## Table of crystals of space group P2/m with computed density and volume per atom

For 10 crystals of space group P2/m, we calculated density and volume per atom with LAK as implemented in VASP, and the results are collected below.

| crystal | density (g/cm³) | volume per atom (Å³) |
|---|---|---|
| TiTaNb2Re4 | 14.689 | 16.384 |
| LaLuF6 | 5.664 | 15.681 |
| TaNbAs4 | 8.473 | 18.735 |
| ZrHf2TiN4 | 9.956 | 11.510 |
| CoIr2RuSi8 | 7.298 | 14.582 |
| LuYF6 | 5.551 | 14.130 |
| Al3Pt | 6.790 | 16.875 |
| YSc2InN4 | 5.640 | 12.869 |
| ZrTiSi2 | 4.871 | 16.641 |
| NiIrRu2 | 13.839 | 13.590 |

For these crystals, the volume per atom does not follow the density in any consistent way. To get the density, divide the mean atomic mass (in u) by the volume per atom (in Å³) and multiply by 1.6605. The result is in g/cm³. Looking at the density, TiTaNb2Re4 sits at the top with 14.689 g/cm³, while ZrTiSi2 is at the bottom with 4.871 g/cm³.